## Calculated values of mean nearest-neighbour distance and minimum direct gap across crystals of space group Cm

What follows is a table of mean nearest-neighbour distance and minimum direct gap for 17 crystals of space group Cm, computed with CP2K 2026.2 at the LDA level.

```
crystal	mean nearest-neighbour distance (Å)	minimum direct gap (eV)
GaAl3N4	1.8803	3.767
AlInO3	1.8829	2.116
Al3GaIn2N6	1.9218	1.792
MgTiO3	1.9269	2.633
AlGa3In2N6	1.9389	1.198
Mg2GeSnO4	1.9725	1.775
B4SbAsP2	1.9853	1.053
ZnSnO2	2.0610	1.382
AlGa3P4	2.3393	1.377
Ga3InAsP3	2.3708	0.718
AlGa2InAsP3	2.3708	1.290
SiGe3	2.3774	0.639
Sc2GaInS6	2.3788	1.520
Al5InAs2P4	2.3802	1.726
Zn4Pb4SeS7	2.4058	1.645
AlGa2In3Se3S3	2.4645	0.628
AlIn3As2P2	2.4689	0.491
```

Among the crystals listed, the largest minimum direct gap belongs to GaAl3N4 (3.767 eV) and the smallest minimum direct gap to AlIn3As2P2 (0.491 eV). Looking at the mean nearest-neighbour distance and the minimum direct gap side by side, one tends to fall as the other rises: a larger mean nearest-neighbour distance mostly comes with a smaller minimum direct gap.

Set against B4SbAsP2, Al5InAs2P4 breaks the pattern: with 2.3802 Å its mean nearest-neighbour distance is larger than the 1.9853 Å of B4SbAsP2, but with 1.726 eV its minimum direct gap is larger than the 1.053 eV of B4SbAsP2. Splitting the table into the 3 crystals that contain nitrogen and all others gives mean minimum direct gaps of 2.252 eV and 1.357 eV, respectively.